# Young's modulus and volume per atom for a set of crystals that contain selenium

Calculations with HSE06 in the unnamed plane-wave code were carried out for 17 crystals that contain selenium, and the resulting Young's modulus and volume per atom are tabulated below.

| crystal | structure | Young's modulus (GPa) | volume per atom (Å³) |
|---|---|---|---|
| Mg2Cd3Se5 | I-4m2 | 45 | 27.9 |
| MgCdSe2 | P-4m2 | 45 | 27.6 |
| KInSe2 | R-3m | 53 | 27.4 |
| Y2Se3 | P-3m1 | 36 | 26.8 |
| Ga2CuAgTe2Se2 | C2 | 60 | 26.4 |
| Mg6Te5Se | C2/m | 85 | 25.1 |
| LiGa2AgSe4 | I-4 | 52 | 24.3 |
| Zn3Be3Te4Se2 | P1 | 84 | 23.7 |
| Ga2CuAgSe4 | I-4 | 65 | 23.6 |
| LiGaSe2 | I-42d | 51 | 23.4 |
| Zr2TeSe | Amm2 | 176 | 21.6 |
| Cd2SeO | P-4m2 | 48 | 21.4 |
| Mg6TeSe5 | C2/m | 103 | 21.4 |
| Ga4Cu2P2Se3S | C2 | 98 | 21.0 |
| Zn3Be3TeSe5 | Cm | 92 | 21.0 |
| MgSe | rock salt | 111 | 20.4 |
| Ga4Cu2P2SeS3 | C2 | 105 | 20.0 |

Of the crystals listed, Zr2TeSe has the highest Young's modulus (176 GPa), while Y2Se3 has the lowest Young's modulus (36 GPa). As a rule, though not without exceptions, the volume per atom is smaller for those crystals whose Young's modulus is higher. An exception to this is found in Mg6Te5Se and Cd2SeO. The Young's modulus of Mg6Te5Se is higher (85 GPa against 48 GPa), yet its volume per atom is larger, at 25.1 Å³ compared with 21.4 Å³. The table may be divided into the 3 crystals that contain cadmium and the others. The mean Young's modulus is 46 GPa in the first group and 84 GPa in the second.